Crystals that contain scandium, calculated entropy at 298 K, Poisson's ratio and bulk modulus

The entropy at 298 K, Poisson's ratio and bulk modulus of 12 crystals that contain scandium in this table come from PBEsol calculations in VASP 6.6.1.

| crystal | structure | entropy at 298 K (J/(K·mol of atoms)) | Poisson's ratio | bulk modulus (GPa) |
|---|---|---|---|---|
| ScN | rock salt | 15 | 0.19 | 213.44 |
| YSc2N3 | I4/mmm | 19 | 0.20 | 191.72 |
| Y2ScInN4 | P4mm | 21 | 0.28 | 175.65 |
| ScAuO2 | P6_3/mmc | 25 | 0.37 | 150.13 |
| ScAl | CsCl type | 27 | 0.27 | 82.28 |
| Sc4CuRu3 | Im-3m | 32 | 0.32 | 142.76 |
| ScAlCu2 | Heusler | 32 | 0.30 | 118.20 |
| ScNi2Sn | Heusler | 35 | 0.32 | 143.85 |
| ScAgSn | half-Heusler | 36 | 0.30 | 87.08 |
| Sc2ZnCd | Heusler | 38 | 0.29 | 79.89 |
| MgScAu2 | Heusler | 41 | 0.34 | 107.88 |
| ScAu | CsCl type | 47 | 0.33 | 117.26 |

The highest bulk modulus belongs to ScN (213.44 GPa), the lowest to Sc2ZnCd (79.89 GPa). The bulk modulus and the entropy at 298 K tend to move in opposite directions: a higher bulk modulus mostly comes with a lower entropy at 298 K. An exception: ScNi2Sn has a higher bulk modulus than ScAl (143.85 GPa against 82.28 GPa), while its entropy at 298 K is higher (35 J/(K·mol of atoms) against 27 J/(K·mol of atoms)). Split by whether they contain nitrogen, the crystals give mean bulk modulus values of 193.60 GPa (3 crystals) and 114.37 GPa (the rest). With almost equal bulk modulus (118.20 GPa and 117.26 GPa), ScAlCu2 and ScAu still differ in entropy at 298 K, at 32 J/(K·mol of atoms) and 47 J/(K·mol of atoms).